## Zinc interstitials in crystals that contain oxygen: maximum shift of a host atom and defect formation energy

The table below lists the maximum shift of a host atom and defect formation energy of 9 zinc interstitials in crystals that contain oxygen, calculated with PET-OMat-S in UPET.

| crystal | crystal structure | defect | max. shift of a host atom (Å) | defect formation energy (eV) |
|---|---|---|---|---|
| MgZn3O4 | R3m | Zn interstitial, cell of 33 atoms | 0.21 | 3.96 |
| CaZnO2 | P3m1 | Zn interstitial, cell of 37 atoms | 2.09 | 0.86 |
| In2CdO4 | spinel | Zn interstitial, cell of 29 atoms | 1.53 | 2.37 |
| ZnO | wurtzite | Zn interstitial, cell of 37 atoms | 0.23 | 3.68 |
| MgZn3Cd2O6 | P3m1 | Zn interstitial, cell of 37 atoms | 0.26 | 1.70 |
| ScZnInO4 | R3m | Zn interstitial, cell of 29 atoms | 1.24 | 3.04 |
| MgZnCd2S2O2 | Amm2 | Zn interstitial, cell of 33 atoms | 1.64 | 1.82 |
| MgZn2CdO4 | Cm | Zn interstitial, cell of 33 atoms | 1.13 | 2.65 |
| MgZnCd2O4 | P3m1 | Zn interstitial, cell of 33 atoms | 1.40 | 0.96 |

The defect formation energy ranges from 0.86 eV for the Zn interstitial in CaZnO2 to 3.96 eV for the Zn interstitial in MgZn3O4. There is a general tendency for the maximum shift of a host atom to fall as the defect formation energy rises, though not in every case. This does not hold for the Zn interstitial in In2CdO4 and the Zn interstitial in MgZn3Cd2O6. Although the Zn interstitial in In2CdO4 has a higher defect formation energy, 2.37 eV against 1.70 eV, its maximum shift of a host atom of 1.53 Å is larger than the 0.26 Å of the Zn interstitial in MgZn3Cd2O6. A further case is the Zn interstitial in MgZnCd2S2O2 compared with the Zn interstitial in MgZnCd2O4. Their defect formation energy values are 1.82 eV and 0.96 eV, so the higher defect formation energy belongs to the Zn interstitial in MgZnCd2S2O2, while their maximum shift of a host atom values are 1.64 Å and 1.40 Å, which means the maximum shift of a host atom of the Zn interstitial in MgZnCd2S2O2 is larger.

The defect energies assume neutral defects, with atoms exchanged with the pure elements.